Calculated ionisation energy, band gap, surface energy and electron affinity of films with (11-20) faces

The following table contains calculated values of the ionisation energy, band gap, surface energy and electron affinity for 17 films with (11-20) faces. The calculations were performed in VASP with r2SCAN.

| crystal | crystal structure | film | ionisation energy (eV) | band gap (eV) | surface energy (J/m²) | electron affinity (eV) |
|---|---|---|---|---|---|---|
| In5Sb2AsP2(11-20) | R3m | 4.4 Å | 5.30 | 1.7 | 0.404 | 3.6 |
| NaNbO3(11-20) | R3c | 11.0 Å | 6.79 | 3.0 | 1.022 | 3.8 |
| TiO2(11-20) | P6_222 | 12.4 Å | 7.63 | 3.6 | 0.750 | 4.0 |
| ScAlN2(11-20) | P3m1 | 8.3 Å | 4.37 | 2.5 | 1.550 | 1.9 |
| KYS2(11-20) | R-3m | 8.1 Å | 4.90 | 2.9 | 0.741 | 2.0 |
| MgZnO2(11-20) | R-3m | 7.5 Å | 4.88 | 1.2 | 2.121 | 3.7 |
| MgTe(11-20) | wurtzite | 6.8 Å | 6.04 | 3.3 | 0.377 | 2.8 |
| KSrCO3F(11-20) | P-6m2 | 13.1 Å | 5.74 | 4.3 | 0.509 | 1.5 |
| ScAlO3(11-20) | R3c | 7.6 Å | 6.84 | 4.3 | 1.701 | 2.6 |
| In3AsP2(11-20) | P3m1 | 6.4 Å | 5.33 | 0.9 | 0.704 | 4.5 |
| NaSnP(11-20) | P6_3mc | 9.8 Å | 3.87 | 0.3 | 0.712 | 3.5 |
| NaBiO3(11-20) | R-3 | 5.6 Å | 6.90 | 1.4 | 0.820 | 5.5 |
| In4CdP4Se(11-20) | R3m | 4.2 Å | 5.64 | 2.1 | 0.525 | 3.5 |
| GaInBiAs(11-20) | R3m | 13.2 Å | 4.55 | 0.5 | 0.457 | 4.1 |
| CaCd2P2(11-20) | P-3m1 | 6.4 Å | 4.62 | 0.8 | 0.885 | 3.8 |
| Ga3InSb2As2(11-20) | P3m1 | 8.6 Å | 5.10 | 1.3 | 0.370 | 3.8 |
| CdHgTeSe(11-20) | P3m1 | 4.6 Å | 5.74 | 2.1 | 0.157 | 3.7 |

- A mean band gap of 1.2 eV is obtained for the 5 crystals that contain phosphorus, against 2.5 eV for all others.
- The data indicate that band gap and ionisation energy tend to increase together. A larger band gap is mostly accompanied by a higher ionisation energy.
- One exception is ScAlN2(11-20), compared with In3AsP2(11-20). Although the band gap of ScAlN2(11-20) is larger (2.5 eV against 0.9 eV), its ionisation energy (4.37 eV) is lower than that of In3AsP2(11-20) (5.33 eV).